Elastic constant C11 and elastic constant C44 across a set of crystals that contain tungsten

For 15 crystals that contain tungsten I calculated the elastic constant C11 and elastic constant C44 with MACE-MPA-0, using MACE. The results are in the table.

| crystal | C11 (GPa) | C44 (GPa) |
|---|---|---|
| Al5PtW2 (P4/mmm) | 219.4 | 69.81 |
| NbWSiC (R3m) | 260.7 | 56.14 |
| ZrAg2WS6 (R3) | 85.2 | 3.13 |
| HfW5N6 (P-31m) | 645.9 | 194.57 |
| Sr2MgWO6 (Fm-3m) | 224.6 | 84.13 |
| HfWCN (P3m1) | 362.4 | 42.27 |
| Sr2WO4 (I4/mmm) | 229.7 | 46.79 |
| TiWSi4 (P4/nmm) | 295.4 | 134.12 |
| ZrW4C5 (P-6m2) | 696.8 | 143.54 |
| Co6RuW (P-6m2) | 417.9 | 108.27 |
| Ti3CrW2N6 (P-6) | 308.3 | 88.66 |
| TiTaRuW (F-43m) | 377.5 | 76.79 |
| Ta3W3N4 (P4mm) | 505.8 | 72.10 |
| VW4C5 (P-6m2) | 777.3 | 206.72 |
| TaWGe2 (P4/mmm) | 169.6 | 10.07 |

There was a general tendency for a higher elastic constant C11 to go with a higher elastic constant C44. HfWCN and Sr2MgWO6 did not fit this. The elastic constant C11 of HfWCN was higher (362.4 GPa against 224.6 GPa), but its elastic constant C44 was lower, 42.27 GPa against 84.13 GPa.